The table below gives elastic constant C13, elastic constant C44 and mean nearest-neighbour distance for 15 crystals that contain lithium, calculated with PET-MAD-S 1.6 using UPET.

```
crystal     structure  C13 (GPa)  C44 (GPa)  mean nearest-neighbour distance (Å)
Li8SnO6        P6_3cm         45      50.17                               1.9430
BaLiGaF6         P312         40      32.78                               1.9909
LiGaS2          I-42d         40      35.40                               2.3207
KLi2BN2        I4/mmm         35      23.38                               1.8557
LiBe2Ge2       P4/nmm         34      29.70                               2.3864
Li4CuAsF3      P6/mmm         22       9.00                               1.9911
LiSbSe2          R-3m         21      21.68                               2.8324
Li4CuAgP2         R3m         19      26.14                               2.5123
BaSrLi2Br6     P4/mmm         19      18.41                               2.7700
LiSb           P4/mmm         17       6.95                               3.1046
Li7Au2N3         R-3m         17      25.48                               2.0385
LiBiTe2           R3m         14       7.15                               2.8357
Li2Ag          P6/mmm         14       9.91                               2.6411
NaLiBr2        P4/mmm         12      12.91                               2.8686
Rb2LiRhBr6      P-3m1          3       1.42                               2.7446
```

The mean nearest-neighbour distance and the elastic constant C13 mostly move in opposite directions: a larger mean nearest-neighbour distance usually comes with a lower elastic constant C13. Compare LiSb with Rb2LiRhBr6. Although LiSb has the larger mean nearest-neighbour distance (3.1046 Å, against 2.7446 Å), its elastic constant C13 of 17 GPa is higher than the 3 GPa of Rb2LiRhBr6. Of the crystals listed, LiSb has the largest mean nearest-neighbour distance (3.1046 Å) and KLi2BN2 the smallest (1.8557 Å). The mean nearest-neighbour distance is almost the same for BaLiGaF6 (1.9909 Å) and Li4CuAsF3 (1.9911 Å), yet the elastic constant C13 differs clearly, 40 GPa against 22 GPa.